# Point defects in crystals that contain scandium: distance to the site's neighbours and change in volume per atom

Each row of the table is one of 12 point defects in crystals that contain scandium, and the columns give the distance to the site's neighbours and change in volume per atom. These numbers were not measured but calculated, with PBE in VASP.

\begin{tabular}{lrrrr}
\hline
crystal & crystal structure & defect & mean distance to neighbours (Å) & change in volume (\%) \\
\hline
ScAlAs2 & R-3m & 12.5\% S & 2.731 & -1.000 \\
ScNbB4 & Pmmm & C-doped, cell of 24 atoms & 1.734 & -0.917 \\
YSc7N8 & R-3m & 12.5\% O & 2.364 & -0.507 \\
YSc2Al2N5 & R3m & O-doped, cell of 40 atoms & 2.251 & -0.239 \\
ScN & R-3m & 6.25\% O, +2\% biaxial strain in the (111) plane & 2.324 & -0.162 \\
Sc2Al2InN5 & R3m & 20\% O & 2.249 & 0.401 \\
Sc7InN8 & P2/m & 14.3\% Zr & 2.266 & 0.518 \\
ScAlGa2N4 & P3m1 & Zn-doped, cell of 32 atoms & 2.071 & 1.162 \\
Sc4Ir7Si6 & Im-3m & Sb-doped, cell of 34 atoms & 2.667 & 1.785 \\
YSc3AlN5 & R3m & S-doped, cell of 30 atoms & 2.501 & 3.163 \\
YSc4N5 & R-3m & Si-doped, cell of 30 atoms & 2.520 & 4.431 \\
ScAl4InN6 & Cm & 25\% Cd & 2.271 & 8.500 \\
\hline
\end{tabular}

The crystal with the largest change in volume per atom is ScAl4InN6 with 25% Cd (8.500 %), and the one with the smallest change in volume per atom is ScAlAs2 with 12.5% S (-1.000 %). In this table, the distance to the site's neighbours and the change in volume per atom do not seem to be related in any clear way. For O-doped YSc2Al2N5 the distance to the site's neighbours is 2.251 Å, and for ScAl4InN6 with 25% Cd it is 2.271 Å, which is very close. The change in volume per atom of the two is not close at all: -0.239 % compared with 8.500 %.